Films with (100) faces, calculated mean nearest-neighbour distance, density of states near the Fermi level and surface energy

We ran PBEsol calculations in VASP for 11 films with (100) faces. The table shows the resulting mean nearest-neighbour distance, density of states near the Fermi level and surface energy.

```
crystal           crystal structure    film  mean nearest-neighbour distance (Å)  DOS within 0.2 eV of the Fermi level (states/eV per atom)  surface energy (J/m²)
HfMoSi(100)                    Pnma   6.9 Å                               2.5444                                                        0.8                   3.21
FeCo4(100)                     C2/m  10.7 Å                               2.4017                                                        1.0                   2.88
EuRh2As2(100)                I4/mmm   4.0 Å                               2.4797                                                        1.5                   1.21
Al6Co(100)                   I4/mmm   7.0 Å                               2.5960                                                        0.6                   1.60
Au2SnTe3(100)                  Imm2   4.6 Å                               2.6569                                                        0.3                   0.23
Ti3Nb(100)                   I4/mmm   7.8 Å                               2.6827                                                        1.9                   1.90
Ti3TaAl6Ni2(100)               P2/m  20.2 Å                               2.5472                                                        0.7                   1.81
In(100)                      I4/mmm  13.4 Å                               3.2310                                                        0.5                   0.54
NiAs2(100)                     Pnnm   4.7 Å                               2.2427                                                        0.6                   1.58
CaGa(100)                      Cmcm   7.9 Å                               2.8255                                                        0.6                   0.81
NiCu2Sn(100)                   Pmmn   8.6 Å                               2.5525                                                        0.5                   1.24
```

A higher density of states near the Fermi level mostly goes with a higher surface energy here. EuRh2As2(100) breaks the pattern when set beside Al6Co(100). Its density of states near the Fermi level is higher (1.5 states/eV per atom against 0.6 states/eV per atom). Its surface energy, however, is lower (1.21 J/m² against 1.60 J/m²). The comparison of Ti3Nb(100) with HfMoSi(100) gives one more exception. Here Ti3Nb(100) has the higher density of states near the Fermi level of the two, at 1.9 states/eV per atom compared with 0.8 states/eV per atom. But Ti3Nb(100) has a lower surface energy, at 1.90 J/m² compared with 3.21 J/m² for HfMoSi(100). Ti3Nb(100) has the highest density of states near the Fermi level here (1.9 states/eV per atom). Au2SnTe3(100) has the lowest (0.3 states/eV per atom).